**Crystals that contain barium compared by effective electron mass and minimum direct gap**

None of the values in this table are measured. The effective electron mass and minimum direct gap of these 9 crystals that contain barium come from vdW-DF-C09 calculations carried out in SIESTA 5.4.2. Keep in mind that the structures were not relaxed with the same method: the relaxation was done with PBE. Unlike the other columns, the mean atomic mass needs no calculation, since the formula alone fixes it.

| crystal | electron mass (mₑ) | minimum direct gap (eV) | mean atomic mass (u) |
|---|---|---|---|
| Ba2TlReO6 (Fm-3m) | 1.3 | 0.6 | 76 |
| Ba2ZrPbO6 (P4/mmm) | 0.3 | 1.3 | 67 |
| Ba2ZrHfO6 (P4/mmm) | 0.5 | 3.3 | 64 |
| Ba2ZrSnO6 (P4/mmm) | 0.4 | 3.0 | 58 |
| Ba3Ti2SnO9 (Pmm2) | 0.7 | 2.3 | 51 |
| Ba2ZrTiO6 (P4/mmm) | 0.6 | 2.2 | 51 |
| BaSc2HfO6 (R32) | 0.5 | 2.8 | 50 |
| BaSc2SnO6 (R32) | 0.4 | 1.2 | 44 |
| Ba2CaTi3O9 (P4/mmm) | 0.6 | 2.0 | 40 |

- Of all the crystals listed, Ba2TlReO6 has the largest effective electron mass (1.3 mₑ) and Ba2ZrPbO6 the smallest (0.3 mₑ).
- The minimum direct gap and the effective electron mass of these crystals do not follow each other in any clear way.
- The mean effective electron mass is 0.5 mₑ for the 4 crystals that contain zirconium and 0.7 mₑ for all the others.